## Table of electron affinity, minimum direct gap and ionisation energy for sheets that contain zirconium

Below are the electron affinity, minimum direct gap and ionisation energy of 10 sheets that contain zirconium. The values come from r2SCAN calculations done in VASP 6.6.1, not from measurement. The relaxation of the structures was carried out with PBE+D3(BJ), before the calculations reported here.

```
crystal                             form  electron affinity (eV)  minimum direct gap (eV)  ionisation energy (eV)
Zr2Hf2Se3S5                 single layer                    5.26                     1.01                   6.190
ZrHf2Se3S3                  single layer                    5.08                     1.07                   6.045
ZrSnS4                          3 layers                    6.42                     1.25                   6.853
ZrSnSe3S                    single layer                    5.24                     1.32                   6.308
ZrSe2                           3 layers                    5.30                     1.34                   5.824
ZrHf2S6                         2 layers                    5.26                     1.52                   6.662
ZrTiN2Cl2                   single layer                    5.54                     1.92                   6.993
ZrS2         parallel, S over a deeper S                    5.37                     1.97                   6.688
ZrNCl                           2 layers                    4.75                     2.46                   6.869
ZrP2H2O6                    single layer                    1.97                     4.90                   6.872
```

The minimum direct gap and the ionisation energy broadly follow each other in this table: where one is larger, the other is mostly higher. Against the tendency, the ionisation energy of ZrSe2 is lower than that of Zr2Hf2Se3S5 (5.824 eV against 6.190 eV), even though ZrSe2 has the larger minimum direct gap (1.34 eV against 1.01 eV). The 6 crystals that contain sulfur have a mean minimum direct gap of 1.36 eV, the others one of 2.66 eV.